**Table of density of states near the Fermi level and work function for films with (11-20) faces**

This page collects the density of states near the Fermi level and work function of 11 films with (11-20) faces, as calculated with HSE06 in VASP. For the structures, we used geometries relaxed with r2SCAN.

```
crystal         crystal structure    film  DOS within 0.2 eV of the Fermi level (states/eV per atom)  work function (eV)
ZnCuTe2(11-20)               P3m1   6.2 Å                                                        0.4                 5.7
AlB2(11-20)                P6/mmm   7.5 Å                                                        0.1                 5.0
In2TeSe(11-20)               R-3m   4.2 Å                                                        0.3                 4.9
InAgSe2(11-20)               R-3m   5.9 Å                                                        0.1                 4.9
ScAuSi(11-20)               P-6m2   6.3 Å                                                        0.3                 4.4
In3Pd2(11-20)               P-3m1   9.1 Å                                                        0.3                 4.4
HfBe2(11-20)               P6/mmm   3.8 Å                                                        0.6                 4.2
TiTaCN(11-20)                 R3m   6.1 Å                                                        0.3                 3.8
CaSi2(11-20)                 R-3m   7.7 Å                                                        0.2                 3.5
TaNbC(11-20)                 P3m1   4.7 Å                                                        0.5                 3.4
BaSi2(11-20)            CdI2 type  10.1 Å                                                        0.2                 3.0
```

Knowing the density of states near the Fermi level of a crystal in this table tells one little about its work function.